## Crystals that contain gallium compared by band gaps

Given: the band gaps of 13 crystals that contain gallium, as calculated with r2SCAN in VASP. A separate method, PBE, was used to relax the structures first. The mean atomic mass needs no calculation of the crystal. The formula gives it.

\begin{tabular}{lrrr}
\hline
crystal & structure & band gap (eV) & mean atomic mass (u) \\
\hline
GaNiPtRe & F-43m & 0.000 & 127 \\
Al4GaP5 & I-4m2 & 1.940 & 33 \\
Hf2Ga2InN5 & R-3m & 0.450 & 68 \\
Ga3InSb2P2 & R3m & 0.000 & 79 \\
Zn2Al2GaInO8 & Pm & 2.328 & 36 \\
Ba4TaGaO8 & C2/m & 3.505 & 66 \\
TiGaCoNi & P4mm & 0.000 & 59 \\
Sr2NbGaO6 & Fm-3m & 3.715 & 43 \\
LaGaPd2Sb & Pma2 & 0.000 & 109 \\
GaIn3Te4 & I422 & 0.215 & 116 \\
SrZrGa4Pd4 & P4mm & 0.000 & 88 \\
LaGaO3 & cubic perovskite & 3.830 & 51 \\
Ga3InSbP3 & Pmm2 & 0.151 & 67 \\
\hline
\end{tabular}

- Crystals with a larger band gap mostly have a lower mean atomic mass.
- Compare GaIn3Te4 and TiGaCoNi: GaIn3Te4 has the larger band gap (0.215 eV, 0.000 eV), but the higher mean atomic mass (116 u, 59 u).
- For the 4 crystals that contain oxygen, the mean band gap is 3.345 eV. For the rest it is 0.306 eV.

These results say nothing about whether each crystal can be made. Some exist only on paper.